Mean nearest-neighbour distance and formation energy of crystals of space group Pm

We calculated the mean nearest-neighbour distance and formation energy of 8 crystals of space group Pm. The method was r2SCAN, and the runs were done in VASP.

\begin{tabular}{lrr}
\hline
crystal & mean nearest-neighbour distance (Å) & formation energy (eV/atom) \\
\hline
Al3GaSb4 & 2.6674 & -0.2381 \\
Al3GaAs3P & 2.4127 & -0.6002 \\
Cd2Ag4GeSnS8 & 2.3989 & -0.4517 \\
AlGa4In3P8 & 2.3928 & -0.4523 \\
LaIn4Bi3O12 & 2.1893 & -1.8826 \\
La3Y3Ta2O14 & 2.1075 & -3.7498 \\
ZrTi2Pb3O9 & 2.0255 & -2.6341 \\
Si2GeN4 & 1.7440 & -0.9408 \\
\hline
\end{tabular}

Al3GaSb4 has the highest formation energy here, -0.2381 eV/atom. La3Y3Ta2O14 has the lowest, -3.7498 eV/atom. The mean nearest-neighbour distance and the formation energy tend to move together. A larger mean nearest-neighbour distance usually comes with a higher formation energy. There can be exceptions. Not every pair follows this. For La3Y3Ta2O14, the mean nearest-neighbour distance is 2.1075 Å, above the 1.7440 Å of Si2GeN4. But the formation energy of La3Y3Ta2O14 is -3.7498 eV/atom, which is lower than the -0.9408 eV/atom of Si2GeN4. Take the 3 crystals that contain oxygen as one group. Their formation energy averages -2.7555 eV/atom. Everything else averages -0.5366 eV/atom.